The table lists the effective hole mass, volume per atom and density of 14 crystals that contain lithium, calculated with MS2 in GPAW.

```
crystal               hole mass (mₑ)  volume per atom (Å³)  density (g/cm³)
BaLiBi (P-6m2)                 0.114                 33.24              5.9
Li3Sb (Fm-3m)                  0.294                 17.21              3.4
Na2LiInP2 (P-4m2)              0.305                 20.35              3.1
LiGaC (P6_3/mmc)               0.317                 12.50              3.9
NaLi2As (Heusler)              0.323                 16.18              2.9
NaLi2P (Heusler)               0.404                 14.85              1.9
Li2Te (antifluorite)           0.497                 22.65              3.5
Li2ScAsS4 (C2/m)               0.715                 17.75              3.1
Li2YScS4 (C2/m)                0.839                 19.01              3.0
Li3BrCl2 (P-6m2)               0.858                 18.08              2.6
Na3LiH4 (Pm-3m)                1.060                 12.30              1.3
Li3AlH6 (R-3)                  1.102                  8.51              1.1
Na3LiI4 (P-43m)                1.425                 41.09              2.9
CsLi3S2 (P-3m1)                2.687                 32.67              1.8
```

The largest effective hole mass in the table belongs to CsLi3S2 (2.687 mₑ). The smallest belongs to BaLiBi (0.114 mₑ). In general, the effective hole mass is smaller where the density is higher, although the trend is not strict.

The tendency does not hold for Li2ScAsS4 and NaLi2As. Although Li2ScAsS4 has a higher density (3.1 g/cm³, against 2.9 g/cm³ for NaLi2As), its effective hole mass of 0.715 mₑ is larger than the 0.323 mₑ of NaLi2As. A mean effective hole mass of 1.414 mₑ is found for the 3 entries that contain sulfur, as against 0.609 mₑ for the others.